We ran PBEsol calculations in VASP on 10 crystals of space group I4mm, and the table shows the resulting formation energy, c-axis Drude plasma energy, maximum atomic spin moment and product of resistivity and mean free path.

| crystal | formation energy (eV/atom) | c-axis Drude plasma energy (eV) | max. spin moment of an atom (μB) | resistivity × mean free path (×10⁻¹⁶ Ω m²) |
|---|---|---|---|---|
| ZrHfCrN3 | −1.483 | 3.576 | 2.53 | 9.749 |
| Hf2VCN2 | −1.361 | 3.080 | 0.42 | 9.175 |
| Nb2VCN2 | −0.973 | 5.351 | 0.00 | 5.453 |
| TiAlRu | −0.588 | 2.936 | 0.39 | 13.445 |
| FeCoPt | −0.051 | 5.224 | 2.72 | 7.154 |
| FeCoPd | 0.048 | 4.835 | 2.76 | 8.692 |
| CoNiCu | 0.065 | 5.848 | 1.63 | 6.768 |
| CoIrRu | 0.070 | 6.301 | 0.84 | 4.585 |
| CoRhRu | 0.096 | 5.806 | 0.68 | 4.830 |
| CoNiRu | 0.137 | 5.124 | 0.86 | 5.211 |

CoIrRu shows the highest c-axis Drude plasma energy in this set, 6.301 eV, and TiAlRu the lowest, 2.936 eV. There is a general tendency for the product of resistivity and mean free path to be smaller in crystals whose c-axis Drude plasma energy is higher, with some exceptions. The tendency does not hold for CoNiCu and CoNiRu. Although the c-axis Drude plasma energy of CoNiCu is higher (5.848 eV against 5.124 eV), its product of resistivity and mean free path is larger than that of CoNiRu (6.768 ×10⁻¹⁶ Ω m² against 5.211 ×10⁻¹⁶ Ω m²). For the 6 crystals that contain cobalt, the c-axis Drude plasma energy averages 5.523 eV, whereas the other crystals come to 3.736 eV on average.

Whether all of these crystals can be made is not something these calculations can answer, and some of them exist only on paper.